Here are 6 crystals of space group Pc, each with its minimum optical phonon frequency, transverse speed of sound and effective electron mass as calculated by PBEsol. The calculations were run in VASP.

| crystal | min. optical phonon at Γ (cm⁻¹) | transverse speed of sound (km/s) | electron mass (mₑ) |
|---|---|---|---|
| ZrGeO4 | 107.7 | 3.8 | 0.943 |
| Zn2GeSnN4 | 107.7 | 3.5 | 0.106 |
| Pt2GeCO2 | 76.0 | 2.0 | 0.402 |
| ScTaO4 | 130.8 | 3.6 | 1.217 |
| Mg2SiGeN4 | 168.6 | 5.0 | 0.300 |
| HfSnS4 | 67.9 | 2.6 | 0.553 |

As a rule of thumb, the transverse speed of sound follows the minimum optical phonon frequency here. A crystal whose minimum optical phonon frequency is higher mostly has a transverse speed of sound that is higher. One exception is Pt2GeCO2. Its minimum optical phonon frequency of 76.0 cm⁻¹ is higher than the 67.9 cm⁻¹ of HfSnS4, but its transverse speed of sound, at 2.0 km/s, is lower than that of HfSnS4, at 2.6 km/s. No crystal here exceeds Mg2SiGeN4 in minimum optical phonon frequency, which reaches 168.6 cm⁻¹, and none falls below HfSnS4, at 67.9 cm⁻¹.